# Summary of computed formation energy and lattice parameter a for crystals of space group P-6 that contain phosphorus

The table lists the formation energy and lattice parameter a of 6 crystals of space group P-6 that contain phosphorus, calculated with PBE in GPAW 26.7.0. The values of mean atomic mass were taken from the formulas and were not part of the computed results.

| crystal | formation energy (eV/atom) | a (Å) | mean atomic mass (u) |
|---|---|---|---|
| Fe6AsP2 | −0.328 | 5.96 | 52.44 |
| Fe6As2P | −0.175 | 5.99 | 57.32 |
| Ta5NbP6 | −0.402 | 6.19 | 98.62 |
| TaNbP2 | −0.452 | 6.19 | 83.95 |
| Ca3Ag3AsP2 | −0.776 | 7.13 | 64.52 |
| Ca3Ag3BiP2 | −0.665 | 7.32 | 79.42 |

With 7.32 Å, Ca3Ag3BiP2 showed the largest lattice parameter a of all entries. At the other end, the lattice parameter a of Fe6AsP2 was 5.96 Å. When the crystals were compared pairwise, the one with the larger lattice parameter a usually had the lower formation energy. For Fe6As2P and Fe6AsP2, the relation was reversed: Fe6As2P had the larger lattice parameter a (5.99 Å, compared with 5.96 Å), yet its formation energy (−0.175 eV/atom) was higher than that of Fe6AsP2 (−0.328 eV/atom).